**The maximum zone-centre phonon frequency without LO shift and density of states near the Fermi level of crystals that contain tantalum**

The table below collects the maximum zone-centre phonon frequency without LO shift and density of states near the Fermi level of 12 crystals that contain tantalum, all of them calculated with PBE in VASP.

| crystal | structure | max. phonon at Γ, no LO shift (cm⁻¹) | DOS within 0.2 eV of the Fermi level (states/eV per atom) |
|---|---|---|---|
| Ta3SiGe4 | P-43m | 289 | 0.70 |
| Ta2W2Mo | I4mm | 242 | 0.51 |
| TaNbN2 | Pmm2 | 572 | 0.06 |
| TaAl | WC type | 326 | 0.49 |
| Ta2AsP | P-6m2 | 366 | 0.16 |
| Ta2VC3 | P-3m1 | 660 | 0.41 |
| TaPbO3 | cubic perovskite | 523 | 0.44 |
| Ta2Si | antifluorite | 355 | 0.66 |
| TaNi2Si | P4mm | 330 | 0.74 |
| TaNbP2 | Cm | 416 | 0.18 |
| TiTaCoRu | P4mm | 289 | 0.69 |
| TaMo3 | Cu3Au type | 214 | 1.54 |

- The highest density of states near the Fermi level in the table belongs to TaMo3 and the lowest to TaNbN2, the two values being 1.54 states/eV per atom and 0.06 states/eV per atom.
- The maximum zone-centre phonon frequency without LO shift and the density of states near the Fermi level tend to run in opposite directions: where the maximum zone-centre phonon frequency without LO shift is higher, the density of states near the Fermi level is mostly lower.
- A departure from this tendency is seen for TaNi2Si and Ta2W2Mo. Of the two, TaNi2Si has the higher maximum zone-centre phonon frequency without LO shift, 330 cm⁻¹ compared with 242 cm⁻¹, whereas its density of states near the Fermi level, 0.74 states/eV per atom, is higher than the 0.51 states/eV per atom of Ta2W2Mo.
- Ta2VC3 and Ta2AsP form another such case. The maximum zone-centre phonon frequency without LO shift of Ta2VC3 (660 cm⁻¹) is higher than that of Ta2AsP (366 cm⁻¹), and still the density of states near the Fermi level of Ta2VC3 is higher, at 0.41 states/eV per atom compared with 0.16 states/eV per atom.